12 crystals of two elements were calculated with HSEsol+SOC in the unnamed code. The table gives their volumes per atom. The mean atomic mass is not a calculated result. It follows from the formula.

```
crystal,volume per atom (Å³),mean atomic mass (u)
GaN (rock salt),9.1,41.87
Ti2Nb (Cmcm),17.0,62.88
AsTe2 (CdI2 type),26.7,110.04
VPt2 (Immm),13.9,147.03
Ti2Ta (Cmcm),17.1,92.23
GaSb (rock salt),22.9,95.74
GaAs (rock salt),18.4,72.32
NiTe2 (CdI2 type),22.0,104.63
Ti2V (Cmcm),15.3,48.89
AgPt (P4/nmm),15.6,151.48
CoGe2 (rutile),15.8,68.06
IrRu3 (Imm2),13.1,123.86
```

Sorting by volume per atom gives no recognizable pattern in mean atomic mass.